### Maximum gap near the Fermi level and distance to the site's neighbours for a set of point defects in crystals that contain aluminium

Listed here are the maximum gap near the Fermi level and distance to the site's neighbours of 12 point defects in crystals that contain aluminium, as obtained from LDA calculations run in VASP.

<table>
<tr><th>crystal</th><th>crystal structure</th><th>defect</th><th>max. gap near the Fermi level (eV)</th><th>mean distance to neighbours (Å)</th></tr>
<tr><td>Al2O3</td><td>R-3</td><td>In-doped, cell of 40 atoms</td><td>5.3</td><td>2.0874</td></tr>
<tr><td>AlGa2InO6</td><td>R3</td><td>Ti-doped, cell of 40 atoms</td><td>3.1</td><td>2.0454</td></tr>
<tr><td>Sc3AlIn2N6</td><td>C2/m</td><td>8.33% C</td><td>1.2</td><td>2.2218</td></tr>
<tr><td>GaAlAs2</td><td>R3m</td><td>Ge-doped, cell of 28 atoms</td><td>0.7</td><td>2.4100</td></tr>
<tr><td>Al5GaN6</td><td>Cm</td><td>20% Sn</td><td>2.0</td><td>2.1376</td></tr>
<tr><td>ScAlInN3</td><td>P3m1</td><td>O-doped, cell of 24 atoms</td><td>1.7</td><td>2.2033</td></tr>
<tr><td>GaAlN2</td><td>P-4m2</td><td>Si-doped, cell of 32 atoms</td><td>1.0</td><td>2.2458</td></tr>
<tr><td>AlInO3</td><td>R3c</td><td>Zn-doped, cell of 40 atoms</td><td>2.4</td><td>2.0425</td></tr>
<tr><td>GaAl3N4</td><td>P3m1</td><td>O-doped, cell of 32 atoms</td><td>3.0</td><td>1.9455</td></tr>
<tr><td>Al2InAsP2</td><td>P3m1</td><td>25% Se</td><td>0.6</td><td>2.5669</td></tr>
<tr><td>ZnAl2O4</td><td>spinel</td><td>Mg-doped, cell of 28 atoms</td><td>4.5</td><td>1.9290</td></tr>
<tr><td>Al4AsP3</td><td>Amm2</td><td>Te-doped, −1.2% biaxial strain in the (001) plane, cell of 32 atoms</td><td>0.9</td><td>2.6283</td></tr>
</table>

On the whole, a larger distance to the site's neighbours goes together with a smaller maximum gap near the Fermi level in this table. The tendency does not hold for In-doped Al2O3 and O-doped GaAl3N4. With 2.0874 Å against 1.9455 Å, In-doped Al2O3 has the larger distance to the site's neighbours, but with 5.3 eV against 3.0 eV, its maximum gap near the Fermi level is larger. No crystal in the table exceeds the maximum gap near the Fermi level of In-doped Al2O3, which is 5.3 eV, and none falls below that of Al2InAsP2 with 25% Se, which is 0.6 eV.